**Calculated electron affinity and band gap of films with (11-20) faces**

The table lists electron affinity and band gap for 6 films with (11-20) faces, calculated with HSE06+D3(BJ)-ATM in the unnamed plane-wave code. Atomic positions and cells were first relaxed with PBE.

| crystal | crystal structure | film | electron affinity (eV) | band gap (eV) |
|---|---|---|---|---|
| Zn2SeS(11-20) | P3m1 | 5.9 Å | 3.24 | 3.398 |
| InGaZnO4(11-20) | R3m | 6.7 Å | 4.29 | 3.034 |
| CdHgTeS(11-20) | R3m | 8.9 Å | 4.22 | 1.707 |
| GaIn3As4(11-20) | R3m | 8.6 Å | 3.89 | 1.438 |
| Al3In2Sb5(11-20) | R3m | 9.0 Å | 3.78 | 1.351 |
| GaInSb2(11-20) | R3m | 11.4 Å | 3.87 | 0.983 |

No clear trend links the band gap to the electron affinity in these crystals. Of all crystals here, InGaZnO4(11-20) has the largest electron affinity and Zn2SeS(11-20) the smallest.